Point defects in crystals that contain silicon: maximum shift of a host atom, outward shift of the neighbours and defect formation energy

The table holds 16 point defects in crystals that contain silicon. It lists their maximum shift of a host atom, outward shift of the neighbours and defect formation energy. SevenNet 0.13.0 was used to compute these with SevenNet-0.

```
crystal      crystal structure                                                                        defect  max. shift of a host atom (Å)  mean outward shift of neighbours (Å)  defect formation energy (eV)
ZrHfSi2O8                I-4m2                             Zr-on-Si antisite (site 1 of 2), cell of 36 atoms                           0.28                                  0.25                           1.8
SiSnC2                    P3m1                                     C vacancy (site 1 of 6), cell of 35 atoms                           0.18                                  0.18                          −0.4
BeCdSi2P4                  I-4                                           Si-on-Be antisite, cell of 32 atoms                           0.11                                  0.11                           0.8
Ni3PdSi4                    Pm                             Si-on-Ni antisite (site 3 of 3), cell of 32 atoms                           0.39                                  0.07                           1.4
SiGe5Sn2                  P3m1                                           Ge-on-Si antisite, cell of 32 atoms                           0.09                                  0.06                          −0.2
SiGe7                    P-42m  Ge-on-Si antisite, −1.5% biaxial strain in the (001) plane, cell of 32 atoms                           0.04                                  0.04                           0.0
Si5GeC6                   P3m1                                     C vacancy (site 1 of 6), cell of 47 atoms                           0.17                                 −0.01                           1.1
HfTaSi                    Pnma                                                  Hf vacancy, cell of 23 atoms                           0.09                                 −0.03                           3.4
SiGeSn2O8                 Cmm2                                     O vacancy (site 4 of 4), cell of 23 atoms                           0.27                                 −0.03                           3.8
VPtSi             half-Heusler                                                   V vacancy, cell of 23 atoms                           0.06                                 −0.06                           0.6
Si3Ge3N8                    R3                           N vacancy (next to 2 Ge and 1 Si), cell of 27 atoms                           0.22                                 −0.10                           2.5
Hf4Ni4Si3Ge              P-43m                             Ni-on-Hf antisite (site 1 of 2), cell of 24 atoms                           0.11                                 −0.11                           2.7
Si3GeSn2N8                  Pm                             Ge-on-Sn antisite (site 1 of 2), cell of 28 atoms                           0.21                                 −0.16                          −1.3
CaAl8Au4Si                P4mm                                    Au vacancy (site 3 of 4), cell of 27 atoms                           0.19                                 −0.19                           2.0
Si9Ge5                      C2                                    Ge vacancy (site 1 of 3), cell of 27 atoms                           0.36                                 −0.31                           2.3
SiSn                      Imm2                                    Sn vacancy (site 3 of 3), cell of 29 atoms                           2.59                                 −0.81                           0.3
```

The outward shift of the neighbours does not follow the maximum shift of a host atom in any clear way here. Of all crystals here, the Zr-on-Si antisite in ZrHfSi2O8 has the largest outward shift of the neighbours. Its value is 0.25 Å. The smallest outward shift of the neighbours is that of the Sn vacancy in SiSn, at −0.81 Å.